### Crystals of space group P4/mmm that contain oxygen: calculated density and volume per atom

For 11 crystals of space group P4/mmm that contain oxygen we calculated the density and volume per atom with PET-MAD-S 1.6, using UPET 0.3.1, and the results are collected in the table below. The mean atomic mass is not a result of the calculations but follows directly from the formula.

```
crystal     mean atomic mass (u)  density (g/cm³)  volume per atom (Å³)
LuBi2ClO4                   86.5            8.776                16.376
TiPbSeO2                    73.2            7.431                16.358
BaZr2SnO6                   53.4            6.096                14.559
Ba2Sn3PbO9                  65.5            7.812                13.915
CaHf2PbO6                   70.0            8.417                13.815
Re3MoO12                    52.9            6.634                13.244
La2ScAlO6                   44.6            6.171                11.995
Na2TiWO6                    37.4            5.391                11.509
Na2TiMoO6                   28.6            4.140                11.463
MoS2O9                      25.3            3.797                11.082
Na2TiCrO6                   24.2            3.781                10.620
```

As a rule, though not in every case, the crystals with a higher mean atomic mass are also those with a higher density. TiPbSeO2 and Ba2Sn3PbO9 run against this tendency. Although the mean atomic mass of TiPbSeO2 is higher, 73.2 u as against 65.5 u, its density (7.431 g/cm³) is lower than that of Ba2Sn3PbO9 (7.812 g/cm³). The volume per atom of TiPbSeO2 is 16.358 Å³, against 13.915 Å³ for Ba2Sn3PbO9. Because density is the mean atomic mass divided by this volume, the extra room makes TiPbSeO2 the less dense crystal even though its atoms are heavier. Some of these crystals exist only on paper, and calculations like these do not show which of them can be made.